### Computed minimum direct gap and ionisation energy for films with (001) faces

This brief records the minimum direct gap and ionisation energy calculated for 11 films with (001) faces. All values came from PBE+D3(BJ) calculations run in VASP. Before these calculations, the structures were relaxed with PBEsol.

| crystal | crystal structure | film | minimum direct gap (eV) | ionisation energy (eV) |
|---|---|---|---|---|
| SiGeO4(001) | C2 | 12.7 Å | 2.87 | 8.172 |
| SiO2(001) | P4_12_12 | 5.3 Å | 3.29 | 7.902 |
| KClO4(001) | Pnma | 3.6 Å | 5.53 | 7.320 |
| BeO(001) | P4_2/mnm | 12.1 Å | 5.52 | 6.982 |
| KCl(001) | rock salt | 9.4 Å | 5.02 | 6.209 |
| SnO2(001) | rutile | 4.8 Å | 0.78 | 6.159 |
| Na3PS4(001) | I-43m | 10.4 Å | 2.51 | 5.762 |
| SrMgO2(001) | Pnma | 16.3 Å | 2.86 | 5.470 |
| ZnO(001) | rock salt | 8.5 Å | 2.27 | 5.085 |
| Ge(001) | diamond | 8.5 Å, H-capped | 1.22 | 4.809 |
| Na3AlP2(001) | Ibam | 4.5 Å | 1.02 | 2.876 |

KClO4(001) had the largest minimum direct gap, at 5.53 eV, and SnO2(001) the smallest, at 0.78 eV. Where the ionisation energy was higher, the minimum direct gap was usually larger too. An exception appeared between SiGeO4(001) and BeO(001). The ionisation energy was 8.172 eV for SiGeO4(001) and 6.982 eV for BeO(001), but the minimum direct gap was 2.87 eV and 5.52 eV, so the minimum direct gap of SiGeO4(001) was smaller.